The table lists lattice parameter a and Young's modulus for 7 crystals of space group Pm-3m that contain hydrogen. All values were obtained from PET-OMat-S calculations in UPET.

| crystal | a (Å) | Young's modulus (GPa) |
|---|---|---|
| Co3NiH4 | 3.71 | 206.56 |
| AlFe3H | 3.68 | 195.88 |
| CoNi3H4 | 3.71 | 160.57 |
| Mg3H3N | 4.22 | 156.03 |
| Mg3PH3 | 4.82 | 91.05 |
| Mg3AsH3 | 4.94 | 82.90 |
| Mg3SbH3 | 5.25 | 63.20 |

The data show a tendency for Young's modulus to be lower where lattice parameter a is larger. This does not hold for Co3NiH4 and AlFe3H: Co3NiH4 has the larger lattice parameter a (3.71 Å against 3.68 Å), but its Young's modulus is higher (206.56 GPa against 195.88 GPa). The 4 crystals that contain magnesium have a mean Young's modulus of 98.30 GPa, the others 187.67 GPa.